Calculations with PBEsol, performed in VASP 6.6.1, provide the density and volume per atom of the 10 crystals that contain silicon shown below.

```
crystal            density (g/cm³)  volume per atom (Å³)
VCoSi4 (R-3m)                 4.50                 13.66
ZrSi2N4 (spinel)              4.83                  9.99
Si2GeSnPbC3 (Cm)              6.48                 15.73
Au2HgSiTe3S (Cm)              7.83                 27.52
Ir2RuSi6 (P-3m1)              7.97                 15.14
Ni2PtRuSi4 (Pm)               8.46                 12.91
Ta4Si7Ge (Imm2)               9.41                 14.60
Au4SiPbP4 (Amm2)              9.61                 19.81
NbW2Si3Ge3 (I4mm)             9.73                 14.46
GaPt6SiGe (P-6)              16.66                 14.85
```

A trend linking the density to the volume per atom cannot be discerned among these values. Mean atomic mass divided by volume per atom gives the density. When the mass is in u and the volume in Å³, a factor of 1.6605 converts this to g/cm³.

The volume per atom of Au2HgSiTe3S is 27.52 Å³, that of Ir2RuSi6 is 15.14 Å³, even though their density is nearly identical (7.83 g/cm³ and 7.97 g/cm³). The largest volume per atom belongs to Au2HgSiTe3S (27.52 Å³), the smallest to ZrSi2N4 (9.99 Å³).